This table gives calculated band gap on the k-point mesh and volume per atom for 8 crystals of space group P-1. The method is PBE+U, and the program is VASP. Gaps under 0.1 eV are given as zero.

| crystal | gap on the k-point mesh (eV) | volume per atom (Å³) |
|---|---|---|
| LiV8GaO16 | 1.27 | 11.7 |
| Rb4Co2NiO6 | 1.83 | 19.2 |
| Ca2CrIrO6 | 0.00 | 11.6 |
| Li3Ni4SnO8 | 0.22 | 9.5 |
| Li2Mn2CrO7 | 1.41 | 10.4 |
| Li2Co5Si4O14 | 2.81 | 11.4 |
| Cs2LaV2O7 | 1.22 | 16.0 |
| V2Cu3O8 | 0.48 | 14.4 |

Sorting by volume per atom leaves the band gap on the k-point mesh without a recognisable pattern. Li2Co5Si4O14 has the largest band gap on the k-point mesh in the table, 2.81 eV, and Ca2CrIrO6 has the smallest, at 0.00 eV.